What follows is a table of 6 crystals of space group R3c. The maximum zone-centre phonon frequency without LO shift and elastic constant C13 in it were calculated at the PET-MAD-S 1.6 level with UPET.

```
crystal  max. phonon at Γ, no LO shift (cm⁻¹)  C13 (GPa)
SrHgCl3                                 223.3       29.3
CaHgI3                                  165.7       20.2
SrHgBr3                                 140.1       22.6
LiAgCl3                                 248.0       26.8
LiSbS3                                  334.1       36.7
CaHgBr3                                 179.3       23.6
```

The elastic constant C13 ranges from 20.2 GPa for CaHgI3 up to 36.7 GPa for LiSbS3. Elastic constant C13 and maximum zone-centre phonon frequency without LO shift broadly move in the same direction in this set: a higher elastic constant C13 tends to come with a higher maximum zone-centre phonon frequency without LO shift. Compare SrHgCl3 with LiAgCl3. Although SrHgCl3 has the higher elastic constant C13, 29.3 GPa against 26.8 GPa, its maximum zone-centre phonon frequency without LO shift of 223.3 cm⁻¹ is lower than that of LiAgCl3, 248.0 cm⁻¹.